## A comparison of density, shear modulus, bulk modulus and formation energy across crystals that contain oxygen

For 10 crystals that contain oxygen, the density, shear modulus, bulk modulus and formation energy were calculated with SevenNet-l3i5+D3(BJ) using SevenNet 0.13.0, and the results are gathered in the following table.

```
crystal,structure,density (g/cm³),shear modulus (GPa),bulk modulus (GPa),formation energy (eV/atom)
Ca2TiSiO6,P4/mmm,4.02,119.3,212.4,-3.052
Hf2GeSnO8,Immm,7.95,95.5,206.3,-2.628
GdY3Sc4O12,Pm,5.34,76.0,164.8,-3.627
Ga2SiO5,Pnnm,4.33,64.8,128.2,-2.230
Sr2ScBiO6,P4/mmm,6.05,67.6,125.1,-2.443
HgSbAsO6,P312,7.16,36.1,115.0,-1.144
BNO4,I-4,3.14,104.5,112.6,-0.804
HfIn2SiO7,Cm,6.04,39.6,110.1,-2.431
AlNO4,P3_221,2.79,36.7,73.7,-1.054
Na6AgAuO2,Fm-3m,4.08,20.6,34.7,-0.774
```

On the whole, crystals with a higher bulk modulus also tend to have a higher shear modulus, although the tendency is not without exceptions. Ga2SiO5 runs against this tendency: its bulk modulus of 128.2 GPa is higher than that of BNO4 (112.6 GPa), yet its shear modulus, 64.8 GPa, is lower than the 104.5 GPa found for BNO4. Likewise, HgSbAsO6 has a higher bulk modulus than HfIn2SiO7, with 115.0 GPa as opposed to 110.1 GPa, but its shear modulus is lower: 36.1 GPa for HgSbAsO6 and 39.6 GPa for HfIn2SiO7. Within this set, Ca2TiSiO6 has the highest shear modulus, at 119.3 GPa, whereas Na6AgAuO2 has the lowest shear modulus, at 20.6 GPa. These results say nothing about whether each crystal can be made in practice, and some of the structures considered are purely hypothetical.